Calculations with PBE+U in SIESTA gave the band gap and mean nearest-neighbour distance for 9 crystals that contain rubidium, which are tabulated below. The column for mean atomic mass followed from the composition alone and did not depend on the calculations.

<table>
<tr><th>crystal</th><th>structure</th><th>band gap (eV)</th><th>mean nearest-neighbour distance (Å)</th><th>mean atomic mass (u)</th></tr>
<tr><td>CsRbMnHgF6</td><td>P4_2/mmc</td><td>1.353</td><td>2.363</td><td>59</td></tr>
<tr><td>Rb3RuF6</td><td>I4/mmm</td><td>0.223</td><td>2.229</td><td>47</td></tr>
<tr><td>Rb3YF6</td><td>I4/mmm</td><td>5.019</td><td>2.335</td><td>46</td></tr>
<tr><td>CsRbMnF6</td><td>F-43m</td><td>3.330</td><td>2.137</td><td>43</td></tr>
<tr><td>Rb3MnF6</td><td>I4/mmm</td><td>1.989</td><td>2.208</td><td>43</td></tr>
<tr><td>Rb3CrF6</td><td>I4/mmm</td><td>3.741</td><td>2.179</td><td>42</td></tr>
<tr><td>Rb2NiF6</td><td>Fm-3m</td><td>2.287</td><td>2.079</td><td>38</td></tr>
<tr><td>Rb2LiFeF6</td><td>P-3m1</td><td>3.568</td><td>2.189</td><td>35</td></tr>
<tr><td>RbKNiF6</td><td>F-43m</td><td>2.256</td><td>2.066</td><td>33</td></tr>
</table>

- A higher mean atomic mass was, as a rule, accompanied by a larger mean nearest-neighbour distance.
- The tendency did not hold for CsRbMnF6 compared with Rb2LiFeF6: with a higher mean atomic mass (43 u against 35 u), CsRbMnF6 had a smaller mean nearest-neighbour distance, 2.137 Å against 2.189 Å.
- Of the crystals listed, CsRbMnHgF6 had the largest mean nearest-neighbour distance (2.363 Å) and RbKNiF6 the smallest (2.066 Å).

Calculations of this kind did not establish whether all of these crystals can be made, and some exist only on paper.